### Crystals of three elements compared by Debye temperature and minimum direct gap

Calculations with revPBE in SIESTA 5.4.2 provided the Debye temperature and minimum direct gap of 10 crystals of three elements, which are summarized in the table below. Only the mean atomic mass is not a calculated quantity here. It is fixed by the formula.

```
crystal          structure  mean atomic mass (u)  elastic Debye temperature (K)  minimum direct gap (eV)
ZnSiN2                P3m1                  30.4                          639.5                      0.6
YIn2N3               P-3m1                  60.1                          464.5                      0.7
CaPbO2                Pmma                  69.8                          272.3                      1.1
Al3Sb2As              Imm2                  66.6                          312.9                      1.1
HfGeO4                Cmmm                  52.5                          539.0                      1.2
CaAg2O2               C2/c                  57.6                          193.3                      1.4
Al3As2P               P3m1                  43.6                          428.2                      2.0
GeSiO3    cubic perovskite                  29.7                          751.8                      2.6
CaSiO3    cubic perovskite                  23.2                          923.8                      4.0
CsNaF2                R-3m                  48.5                          219.4                      5.6
```

- There is a general tendency for the Debye temperature to be lower in crystals whose mean atomic mass is higher.
- Not every pair follows the rule. For YIn2N3 the mean atomic mass is 60.1 u and for CsNaF2 it is 48.5 u, yet the Debye temperature of YIn2N3 (464.5 K) is higher than that of CsNaF2 (219.4 K).
- At the upper end of the Debye temperature column stands CaSiO3 with 923.8 K. At the lower end stands CaAg2O2 with 193.3 K.
- Among the entries, 3 contain silicon. Their mean Debye temperature is 771.7 K, compared with 347.1 K for the rest.